# Computed density of states near the Fermi level and defect formation energy across point defects in crystals that contain tungsten

This table contains 11 point defects in crystals that contain tungsten and their density of states near the Fermi level and defect formation energy, each calculated with PBE in VASP 6.6.1.

| crystal | crystal structure | defect | DOS within 0.4 eV of the Fermi level (states/eV per atom) | defect formation energy (eV) |
|---|---|---|---|---|
| IrWO6 | P4/mmm | Ir vacancy, cell of 31 atoms | 0.632 | 9.49 |
| Tl2WCl6 | Fm-3m | W-on-Tl antisite, cell of 36 atoms | 0.827 | 9.40 |
| WC | WC type | C interstitial, +0.5% biaxial strain in the (0001) plane, cell of 37 atoms | 0.139 | 5.43 |
| HfWN2 | P-6 | W-on-Hf antisite (6-fold site), cell of 36 atoms | 0.274 | 4.40 |
| TaWC | P3m1 | Ta vacancy, cell of 26 atoms | 0.443 | 4.15 |
| Ir3WO8 | Immm | N interstitial, cell of 25 atoms | 0.373 | 3.36 |
| Ir2RuWO8 | Pmmm | Ir vacancy (site 2 of 2), cell of 23 atoms | 0.551 | 0.80 |
| AlWCN | P3m1 | C vacancy, cell of 35 atoms | 0.322 | 0.67 |
| W2MoC3 | P-6m2 | Mo-on-W antisite, cell of 24 atoms | 0.189 | 0.01 |
| TiCuW | P3m1 | Cu-on-W antisite, cell of 27 atoms | 1.114 | -0.36 |
| WMoN2 | P6_3/mmc | Mo vacancy, cell of 31 atoms | 0.373 | -0.69 |

Of the crystals listed, the Ir vacancy in IrWO6 has the highest defect formation energy (9.49 eV) and the Mo vacancy in WMoN2 the lowest defect formation energy (-0.69 eV). The density of states near the Fermi level varies without clear dependence on the defect formation energy in this table.